## Density and band gap of crystals that contain oxygen

Here we have 11 crystals that contain oxygen, and for each one the table lists the density and band gap, which we calculated with PBE in VASP.

```
crystal               structure  density (g/cm³)  band gap (eV)
Fe2OF3                   Pmn2_1              4.2           0.00
KTaO3          cubic perovskite              6.8           2.11
ScGaSnO5                   P2/m              5.0           2.08
TaOsAs2O8                   I-4              7.9           0.00
SrCaHf2O6                  Amm2              6.8           3.86
BaHf2PbO6                 I-42m              9.1           3.34
K2NbSbO6                 P4/mmm              5.0           0.30
CsLiMoO4                  F-43m              3.2           4.37
AlNO4                    P3_221              2.8           5.29
ScNb2AlPb4O12              Amm2              7.9           2.37
MgHfTiPbO6                  R3m              6.9           2.70
```

If you try to match density against band gap, nothing systematic comes out here. Among these crystals, BaHf2PbO6 has the highest density, 9.1 g/cm³, while AlNO4 has the lowest, 2.8 g/cm³.

So a word of caution: whether every crystal here can be made is not something these calculations show, and a few are known only on paper.